**Point defects in crystals that contain tin, computed change in volume per atom and maximum gap near the Fermi level**

The table lists the change in volume per atom and maximum gap near the Fermi level of 9 point defects in crystals that contain tin, calculated with LDA in VASP.

| crystal | crystal structure | defect | change in volume (%) | max. gap near the Fermi level (eV) |
|---|---|---|---|---|
| Ge3Sn3N8 | Pm | Ga-doped, cell of 28 atoms | −1.4 | 1.23 |
| Hf2AgIrSn2 | R3m | Nb-doped, cell of 24 atoms | −0.3 | 0.74 |
| TiSnO4 | I-4m2 | Sb-doped, cell of 30 atoms | 0.0 | 2.73 |
| ZrSnO4 | Cmmm | Sb-doped, cell of 24 atoms | 0.9 | 1.61 |
| Si4SnC5 | P3m1 | B-doped, cell of 40 atoms | 1.0 | 1.09 |
| Hf2SiSnO8 | I-4m2 | Bi-doped, cell of 48 atoms | 1.3 | 2.03 |
| Si3SnO8 | Cmmm | Al-doped, cell of 24 atoms | 1.7 | 3.65 |
| BaSnO3 | cubic perovskite | F-doped, cell of 40 atoms | 2.1 | 0.81 |
| Si2GeSn3N8 | Pm | Sb-doped, cell of 28 atoms | 4.1 | 0.82 |

The largest change in volume per atom belongs to Sb-doped Si2GeSn3N8, at 4.1 %. The smallest change in volume per atom belongs to Ga-doped Ge3Sn3N8, at −1.4 %. No trend links the change in volume per atom to the maximum gap near the Fermi level among the listed crystals. The 4 crystals that contain silicon have a mean change in volume per atom of 2.0 %, the others one of 0.3 %.